For 9 films with (0001) faces that contain oxygen we calculated the electron affinity, minimum direct gap, surface energy and mean nearest-neighbour distance with PBE, using CP2K. The results are collected in the table below.

```
crystal,crystal structure,film,electron affinity (eV),minimum direct gap (eV),surface energy (J/m²),mean nearest-neighbour distance (Å)
CO2(0001),P3_121,6.1 Å,4.223,5.285,-1.083,1.327
La2O3(0001),P-3m1,12.1 Å,1.523,4.141,0.670,2.448
GeO2(0001),P3_221,7.6 Å,5.750,2.573,0.854,1.775
Ga2O3(0001),R-3c,6.7 Å,4.424,2.829,0.858,1.895
In2O3(0001),R-3c,14.6 Å,5.353,1.049,1.054,2.130
Sc2O3(0001),R-3c,9.4 Å,3.932,4.190,1.220,2.035
Rh2O3(0001),R-3c,9.4 Å,4.566,0.430,1.234,1.999
Al2O3(0001),R-3c,6.5 Å,1.872,5.161,1.491,1.791
SiO2(0001),P3_221,9.1 Å,4.638,3.957,2.175,1.598
```

In most rows, a larger minimum direct gap is paired with a smaller electron affinity. Treat this as a tendency, not a rule. CO2(0001) and La2O3(0001) go against this tendency. The minimum direct gap of CO2(0001) (5.285 eV) is larger than that of La2O3(0001) (4.141 eV), yet its electron affinity (4.223 eV) is larger than the electron affinity of La2O3(0001) (1.523 eV). The minimum direct gap spans a range from 0.430 eV for Rh2O3(0001) up to 5.285 eV for CO2(0001).